For 10 crystals of 5 elements, the table gives the formation energy and band gap as calculated in Quantum ESPRESSO 7.5 at the PBEsol level. The mean atomic mass was obtained from the formula and is not an output of the runs. Whether all of these crystals can be made is not shown by such calculations. Some exist only on paper.

| crystal | structure | formation energy (eV/atom) | mean atomic mass (u) | band gap (eV) |
|---|---|---|---|---|
| ZnHg3TeSe2S | Amm2 | -0.2260 | 123.1 | 0.0 |
| AlGa7SbAs5P2 | Pm | -0.3024 | 67.1 | 0.2 |
| Co2NiPtSi2Ge2 | Pmm2 | -0.3486 | 71.6 | 0.0 |
| Ga2Tl2TeSeS2 | Pma2 | -0.4991 | 102.4 | 0.3 |
| Sc4AlGaIn2N8 | Fmm2 | -1.1212 | 38.6 | 1.4 |
| HfTiNbWN4 | P2/m | -1.2996 | 69.9 | 0.0 |
| SrH2CClO3 | C2/m | -1.7677 | 23.1 | 3.6 |
| LaScAl4Bi2O12 | P-42m | -2.7029 | 45.1 | 2.5 |
| Sr4HfTiNb2O12 | I4/mmm | -3.1514 | 47.7 | 0.0 |
| BaSrZrTiO6 | P4/n | -3.3126 | 46.0 | 2.5 |

The mean band gap is 2.1 eV among the 4 crystals that contain oxygen and 0.3 eV among the rest. Crystals with a higher mean atomic mass mostly have a smaller band gap. Ga2Tl2TeSeS2 and Sr4HfTiNb2O12 go against this tendency. Ga2Tl2TeSeS2 has the higher mean atomic mass (102.4 u against 47.7 u), yet its band gap is larger: 0.3 eV against 0.0 eV.